**Results for crystals that contain ruthenium: elastic constant C44, volume per atom and bulk modulus**

The table lists the elastic constant C44, volume per atom and bulk modulus of 10 crystals that contain ruthenium, calculated with MACE-MPA-0 in MACE 0.3.16.

```
crystal	structure	C44 (GPa)	volume per atom (Å³)	bulk modulus (GPa)
Ca2RuH6	Fm-3m	38.09	10.5	53.7
AlNiCuRu	P4mm	120.93	12.4	179.7
Al2CoRu	P4mm	120.20	12.7	186.6
Sr2ScRuO6	Fm-3m	64.69	13.2	149.5
V7Ru	Im-3m	53.31	13.5	207.1
IrRu7	P-6m2	185.12	13.9	363.5
TaNbMn2Ru4	R-3m	102.45	15.0	238.3
Sr2LaRuO6	R-3	30.24	15.1	115.1
TiAgRhRu	F-43m	36.02	15.3	163.4
TaNbRuW	F-43m	104.28	16.4	327.4
```

The extremes of bulk modulus are 363.5 GPa for IrRu7 and 53.7 GPa for Ca2RuH6. Most crystals with a higher elastic constant C44 also show a higher bulk modulus. AlNiCuRu departs from the tendency relative to TaNbMn2Ru4: a higher elastic constant C44 (120.93 GPa against 102.45 GPa) with a lower bulk modulus (179.7 GPa against 238.3 GPa).